Computed maximum gap near the Fermi level and maximum atomic spin moment of selected point defects in crystals that contain caesium

The table lists the maximum gap near the Fermi level and maximum atomic spin moment of 13 point defects in crystals that contain caesium, calculated with r2SCAN in VASP. The crystal structures had been relaxed with PBEsol before these calculations.

| crystal | crystal structure | defect | max. gap near the Fermi level (eV) | max. spin moment of an atom (μB) |
|---|---|---|---|---|
| CsKIBr | Pmm2 | Br vacancy, +1% biaxial strain in the (100) plane, cell of 31 atoms | 3.95 | 0.012 |
| Cs2PdF6 | Fm-3m | Au-doped, cell of 36 atoms | 0.93 | 0.429 |
| Cs2NaAlCl6 | Fm-3m | H interstitial, cell of 31 atoms | 1.83 | 0.228 |
| Cs2SiAs2 | Ibam | As-on-Si antisite, cell of 30 atoms | 0.49 | 0.090 |
| Cs3AlO3 | P2_1/c | P-doped, cell of 28 atoms | 1.53 | 0.336 |
| Cs2PdCl4 | P4/mmm | In-doped, cell of 28 atoms | 1.54 | 0.332 |
| CsGeIBr2 | Amm2 | I vacancy, cell of 29 atoms | 0.28 | 0.202 |
| CsAgO | I4/mmm | 25% Pb | 1.16 | 0.372 |
| Cs2PtH6 | Fm-3m | Sb-doped, cell of 36 atoms | 2.68 | 0.173 |
| Cs2HgS2 | Pbam | Al-doped, cell of 30 atoms | 1.79 | 0.095 |
| CsBr | CsCl type | Te-doped, cell of 32 atoms | 3.96 | 0.439 |
| CsAlMo2O8 | P-3m1 | Mo vacancy, cell of 35 atoms | 1.63 | 1.538 |
| CsMnSb | P4/nmm | Bi-doped, cell of 24 atoms | 0.95 | 4.128 |

The maximum atomic spin moment of Bi-doped CsMnSb, 4.128 μB, is the largest value in the table, and that of the Br vacancy in CsKIBr, 0.012 μB, is the smallest. In this table, the maximum atomic spin moment and the maximum gap near the Fermi level show no clear relation.